The table below lists the formation energy, maximum zone-centre phonon frequency without LO shift and volume per atom of 14 crystals of space group P3m1, calculated with MACE-MPA-0 in MACE 0.3.16. No calculation is behind the mean atomic mass. It is fixed by the formula.

| crystal | formation energy (eV/atom) | max. phonon at Γ, no LO shift (cm⁻¹) | mean atomic mass (u) | volume per atom (Å³) |
|---|---|---|---|---|
| GaIn3Sb2As2 | −0.16 | 215 | 101 | 31.54 |
| TiSi2GeO8 | −2.65 | 1121 | 25 | 19.92 |
| TaGeSnC | 0.62 | 609 | 96 | 18.58 |
| Au7SiGe | 0.09 | 174 | 164 | 18.03 |
| TiPd6Si3Ge3 | −0.32 | 377 | 76 | 15.93 |
| MnFePd9Pt | −0.13 | 211 | 105 | 15.21 |
| V3Co2NiSi3 | −0.24 | 325 | 46 | 13.65 |
| Ta3NbN4 | −0.82 | 458 | 86 | 12.70 |
| Zr5NbC3N3 | −1.27 | 558 | 52 | 12.36 |
| Zn2CuO3 | −1.21 | 461 | 40 | 12.25 |
| MnCoNi | 0.09 | 226 | 58 | 11.42 |
| TiCrC | −0.39 | 500 | 37 | 11.20 |
| GaInBN3 | −0.04 | 1035 | 40 | 10.92 |
| TiRuMo2N4 | −0.47 | 573 | 50 | 9.81 |

Maximum zone-centre phonon frequency without LO shift and mean atomic mass tend to move in opposite directions here, with some exceptions. One exception: TaGeSnC has the higher maximum zone-centre phonon frequency without LO shift (609 cm⁻¹ against 325 cm⁻¹ for V3Co2NiSi3), yet its mean atomic mass (96 u) is higher than that of V3Co2NiSi3 (46 u).